# Volume per atom, density and band gap for a set of crystals that contain lithium

The table lists the volume per atom, density and band gap of 13 crystals that contain lithium, calculated with PBE+D3(BJ) in GPAW. The mean atomic mass is not a calculated result but follows directly from the chemical formula.

| crystal | structure | volume per atom (Å³) | density (g/cm³) | mean atomic mass (u) | band gap (eV) |
|---|---|---|---|---|---|
| LiInI2Br2 | P2/m | 30.78 | 4.814 | 89.2 | 1.5 |
| LiI | rock salt | 25.21 | 4.408 | 66.9 | 4.4 |
| SrLi4Se2Br2 | P4/mmm | 24.64 | 3.243 | 48.1 | 2.7 |
| LiBr | rock salt | 19.52 | 3.693 | 43.4 | 5.2 |
| Li2Ga2Se3S | P3m1 | 19.14 | 4.579 | 52.8 | 0.0 |
| LiCl | rock salt | 15.94 | 2.208 | 21.2 | 6.7 |
| LiMo3S6 | P-3m1 | 15.86 | 5.100 | 48.7 | 0.0 |
| LiHS | Pmc2_1 | 14.86 | 1.490 | 13.3 | 3.4 |
| Li2PH2Cl | Pm | 13.41 | 1.699 | 13.7 | 0.0 |
| Li2O | Pn-3m | 12.01 | 1.377 | 10.0 | 2.7 |
| Li3GaIn2O6 | C2/m | 10.29 | 5.594 | 34.7 | 2.7 |
| Li4HN | I4_1/a | 9.13 | 1.296 | 7.1 | 1.9 |
| LiF | rock salt | 8.18 | 2.633 | 13.0 | 9.1 |

Of the crystals in the table, LiInI2Br2 has the largest volume per atom (30.78 Å³) and LiF the smallest volume per atom (8.18 Å³). Crystals with a higher mean atomic mass tend to have a larger volume per atom, although not without exception. Although the mean atomic mass of Li3GaIn2O6 (34.7 u) is higher than that of LiHS (13.3 u), the volume per atom of Li3GaIn2O6 (10.29 Å³) is smaller than that of LiHS (14.86 Å³). Grouping the table by whether the crystals contain bromine gives a mean volume per atom of 24.98 Å³ for those 3 crystals and 14.40 Å³ for the others.